### Crystals that contain gallium: minimum direct gaps

Using PBE0 in the unnamed code, we calculated the minimum direct gaps of 6 crystals that contain gallium, and the results are listed below. For the record, LDA was used to relax the crystal structures before these values were calculated. Mean atomic mass needs no calculation of the crystal. It is fixed by the formula.

```
crystal,structure,minimum direct gap (eV),mean atomic mass (u)
Ga2In3As2P3,Imm2,2.0,73
AlGa3P4,P-43m,2.9,45
Y2ScGaN4,R-3m,3.1,44
InGaZnO4,R3m,3.8,45
GaAlN2,P3m1,5.1,31
AlGaO3,R3c,6.9,29
```

In most cases, the crystals with a larger minimum direct gap show a lower mean atomic mass. Exceptions exist. For InGaZnO4, the minimum direct gap is 3.8 eV and the mean atomic mass 45 u, for Y2ScGaN4 they are 3.1 eV and 44 u, so the minimum direct gap of InGaZnO4 is larger while its mean atomic mass is higher. The table spans minimum direct gap values from 2.0 eV for Ga2In3As2P3 up to 6.9 eV for AlGaO3. Of the crystals listed, 3 contain aluminium. Their mean minimum direct gap is 5.0 eV, while the others have a mean of 3.0 eV.